## Table of shear modulus, bulk modulus and formation energy for crystals that contain magnesium

The shear modulus, bulk modulus and formation energy were calculated for 10 crystals that contain magnesium. The method is SevenNet-l3i5. The program is SevenNet.

```
crystal,structure,shear modulus (GPa),bulk modulus (GPa),formation energy (eV/atom)
MgMn2B2,Cmmm,82.95,124.22,-0.29
MgAu,CsCl type,9.03,84.78,-0.62
MgZn4Te2Se3,R3m,19.31,47.54,-0.66
MgZn4Se5,R3m,18.72,53.55,-0.82
MgZnSe2,R3m,16.58,47.34,-0.97
Mg2Zn5CdO8,Pm,36.29,121.91,-1.66
MgZn4O5,Cm,40.36,129.27,-1.67
MgZnO2,Pmn2_1,41.97,121.68,-2.02
MgSc2ZnAl2O8,Imm2,77.71,161.13,-2.90
Mg3ZnF8,Cmmm,45.59,90.48,-3.27
```

The bulk modulus ranges from 47.34 GPa for MgZnSe2 to 161.13 GPa for MgSc2ZnAl2O8. Crystals with a higher bulk modulus mostly have a higher shear modulus.

One exception is MgAu. It has a higher bulk modulus than MgZn4Te2Se3 (84.78 GPa against 47.54 GPa), but a lower shear modulus (9.03 GPa against 19.31 GPa). A further exception is Mg2Zn5CdO8 compared with Mg3ZnF8. The bulk modulus of Mg2Zn5CdO8 is higher, 121.91 GPa compared with 90.48 GPa. Yet its shear modulus, 36.29 GPa, is lower than the 45.59 GPa of Mg3ZnF8. Split the table into the 3 crystals that contain selenium and the rest. The mean bulk modulus is 49.48 GPa for the first group and 119.07 GPa for the second. Compare MgMn2B2 (bulk modulus 124.22 GPa) with Mg2Zn5CdO8 (bulk modulus 121.91 GPa). The bulk modulus is nearly the same. The shear modulus is not: 82.95 GPa against 36.29 GPa.

The results say nothing about whether each crystal can be made. Some of them exist only on paper.